This step of the workflow collects the electron affinity and band gap of 11 films that contain oxygen, each calculated with PBE+D3 using SIESTA. Before these calculations, the structures had been relaxed with a different method, PBE.

| crystal | crystal structure | film | electron affinity (eV) | band gap (eV) |
|---|---|---|---|---|
| CsClO4(001) | F-43m | 12.1 Å | 1.308 | 5.440 |
| SiO2(110) | rutile | 12.0 Å | 4.183 | 3.807 |
| Al2O3(10-11) | R-3c | 4.0 Å | 3.762 | 3.306 |
| CaLaAlO4(100) | I4mm | 5.6 Å | 1.447 | 2.381 |
| MgZnO2(11-20) | P3m1 | 4.9 Å | 3.060 | 2.270 |
| Mg4CdO5(010) | Immm | 4.4 Å | 2.784 | 2.213 |
| AlGaO3(11-20) | R3c | 7.4 Å | 4.891 | 2.115 |
| SnO2(0001) | P3_221 | 8.5 Å | 5.627 | 1.782 |
| AlInO3(11-20) | R3c | 10.4 Å | 4.830 | 1.724 |
| GeSnO4(110) | I4_1md | 9.4 Å | 6.451 | 1.375 |
| AlInCdO4(11-20) | R3m | 6.7 Å | 4.767 | 1.216 |

The band gap mostly runs against the electron affinity, so that a larger electron affinity tends to come with a smaller band gap. This does not hold for SiO2(110) and Mg4CdO5(010). Although SiO2(110) has the larger electron affinity of the two (4.183 eV against 2.784 eV), its band gap is larger, at 3.807 eV against 2.213 eV. The two ends of the band gap column are CsClO4(001), whose value of 5.440 eV is the largest, and AlInCdO4(11-20), whose value of 1.216 eV is the smallest.